I have now computed maximum zone-centre phonon frequency without LO shift, elastic constant C44 and elastic constant C33 for 11 crystals of space group P4/mmm that contain cobalt with PET-OMat-S, running UPET 0.3.1, and the results are collected in the following table.

```
crystal      max. phonon at Γ, no LO shift (cm⁻¹)  C44 (GPa)  C33 (GPa)
Al4CoPtRu2                                    385     104.08        326
Ti2CoPt                                       311      33.76        211
TiTaCo6                                       272     158.22        286
MnFe5Co2Ni2                                   269     102.31        179
MnFe2Co                                       267     117.95        264
MnCo7                                         265     119.03        173
Fe3Co2Pt                                      260     106.18        252
TaCo6W                                        255     169.26        346
CoNi3                                         250     132.63        299
TaCo2Ag                                       248     122.44        308
Co2IrRu                                       220     195.15        357
```

I see a general tendency for a higher elastic constant C44 to go with a lower maximum zone-centre phonon frequency without LO shift. The trend fails for TiTaCo6 and Fe3Co2Pt. TiTaCo6 leads in elastic constant C44, 158.22 GPa to 106.18 GPa, and yet its maximum zone-centre phonon frequency without LO shift of 272 cm⁻¹ is higher than the 260 cm⁻¹ of Fe3Co2Pt. Al4CoPtRu2 and MnFe5Co2Ni2 have nearly the same elastic constant C44 (104.08 GPa and 102.31 GPa), yet their maximum zone-centre phonon frequency without LO shift differs clearly, at 385 cm⁻¹ against 269 cm⁻¹. Of the crystals in the table, Al4CoPtRu2 has the highest maximum zone-centre phonon frequency without LO shift (385 cm⁻¹) and Co2IrRu the lowest maximum zone-centre phonon frequency without LO shift (220 cm⁻¹). Among the crystals that contain platinum, 3 in all, the maximum zone-centre phonon frequency without LO shift averages 319 cm⁻¹, against 256 cm⁻¹ for the others.